The shear modulus and mean nearest-neighbour distance of 11 crystals of space group Cmc2_1 have been calculated with PBEsol, using VASP. The results are collected in the following table.

| crystal | shear modulus (GPa) | mean nearest-neighbour distance (Å) |
|---|---|---|
| Si2N2O | 92.76 | 1.67 |
| Ge2N2O | 60.60 | 1.79 |
| CsRbS3 | 7.97 | 2.58 |
| Li2SnO3 | 26.95 | 1.94 |
| RbNaS3 | 9.58 | 2.48 |
| CdHg2Se3 | 14.00 | 2.65 |
| Ba2PbAs2 | 15.65 | 2.99 |
| Si2P2O | 36.72 | 1.89 |
| Si2As2O | 29.86 | 1.94 |
| Sc2AlN3 | 70.98 | 1.96 |
| MgZrTiO5 | 64.82 | 1.95 |

The lowest shear modulus was calculated for CsRbS3 and the highest for Si2N2O, with values of 7.97 GPa and 92.76 GPa respectively. Where the mean nearest-neighbour distance is larger, the shear modulus is mostly lower. An exception is found in Sc2AlN3 and Si2P2O: the mean nearest-neighbour distance of Sc2AlN3 is larger (1.96 Å against 1.89 Å), yet its shear modulus is higher (70.98 GPa against 36.72 GPa). The mean shear modulus is 74.78 GPa for the 3 crystals that contain nitrogen and 25.69 GPa for all others.